Effective electron mass and minimum direct gap of crystals of space group C2 that contain nitrogen

Calculations with PBE in Quantum ESPRESSO give the effective electron mass and minimum direct gap shown here. The set holds 8 crystals of space group C2 that contain nitrogen. The mean atomic mass is not a calculated result. It follows from the formula.

| crystal | mean atomic mass (u) | electron mass (mₑ) | minimum direct gap (eV) |
|---|---|---|---|
| Al4N3F3 | 20.69 | 0.34 | 3.053 |
| AlInN2O8 | 24.82 | 0.65 | 3.369 |
| YSc2Al2GaN6 | 32.21 | 0.42 | 1.820 |
| SiGe3Sn2N8 | 42.53 | 0.18 | 1.205 |
| Si3Ge3N8 | 29.59 | 0.35 | 2.861 |
| AlGaN2O8 | 21.06 | 0.65 | 4.285 |
| Sc4AlInN6 | 33.81 | 0.42 | 1.754 |
| LiScN2O7 | 17.45 | 1.24 | 2.279 |

Compare the two ends. AlGaN2O8 shows the largest minimum direct gap, 4.285 eV. SiGe3Sn2N8 shows the smallest minimum direct gap, 1.205 eV. Look at minimum direct gap and mean atomic mass side by side. A larger minimum direct gap usually comes with a lower mean atomic mass. One exception is AlInN2O8 compared with LiScN2O7. The minimum direct gap of AlInN2O8 is larger (3.369 eV against 2.279 eV). Its mean atomic mass, 24.82 u, is still higher than the 17.45 u of LiScN2O7. Split the table in two. The 3 crystals that contain oxygen average 3.311 eV in minimum direct gap, the others 2.139 eV.